Computed band gap, volume per atom and lattice parameter b for crystals of space group Cmcm that contain lead

This memo covers 7 crystals of space group Cmcm that contain lead. Their band gap, volume per atom and lattice parameter b come from LDA calculations run in SIESTA and are given in the table that follows. The mean atomic mass is listed for reference only. It is taken from the formula and was not calculated.

```
crystal   band gap (eV)  volume per atom (Å³)   b (Å)  mean atomic mass (u)
ZrPb2             0.000                  24.3  15.700                 168.5
PbTe              0.478                  32.3  12.434                 167.4
Pb3SeO6           1.222                  18.3  12.257                  79.7
PbBiClO2          1.775                  18.8  12.097                  96.7
Ge3Pb             0.000                  26.9  12.072                 106.3
Pb3SO6            2.255                  17.1  11.714                  75.0
Pb2O3             0.770                  14.9  10.968                  92.5
```

Sorting by mean atomic mass and by band gap gives broadly opposite orders, since crystals with a higher mean atomic mass tend to have a smaller band gap. When PbTe and Ge3Pb are compared, the tendency is reversed: PbTe has the higher mean atomic mass, 167.4 u against 106.3 u, yet its band gap is larger, 0.478 eV against 0.000 eV. Group the rows into the 4 crystals that contain oxygen and the rest. The first group has a mean band gap of 1.506 eV, the second a mean of 0.159 eV.